# Density, mean nearest-neighbour distance and lattice parameter c across crystals of space group P2_1/m that contain iridium

The density, mean nearest-neighbour distance and lattice parameter c of 7 crystals of space group P2_1/m that contain iridium were calculated with PBEsol in VASP and are gathered in the table that follows. Unlike the other columns, the mean atomic mass comes from the formula alone and not from the calculations.

| crystal | density (g/cm³) | mean atomic mass (u) | mean nearest-neighbour distance (Å) | c (Å) |
|---|---|---|---|---|
| NiIrGe2 | 11.355 | 99 | 2.41 | 6.1070 |
| PtIrSi2 | 12.687 | 111 | 2.41 | 6.0341 |
| PdIrSi2 | 10.222 | 89 | 2.41 | 6.0599 |
| PtIrSiGe | 13.343 | 122 | 2.42 | 6.1650 |
| TiIrSi2 | 8.816 | 74 | 2.43 | 6.1049 |
| Ir2SiGe | 13.630 | 121 | 2.43 | 6.2602 |
| Co2NiIr | 13.365 | 92 | 2.46 | 7.0342 |

On the whole, the mean nearest-neighbour distance follows the lattice parameter c. Where the lattice parameter c is larger, the mean nearest-neighbour distance is usually larger too. Compare PtIrSiGe with TiIrSi2. The former has the larger lattice parameter c, 6.1650 Å against 6.1049 Å, but its mean nearest-neighbour distance is smaller, 2.42 Å against 2.43 Å.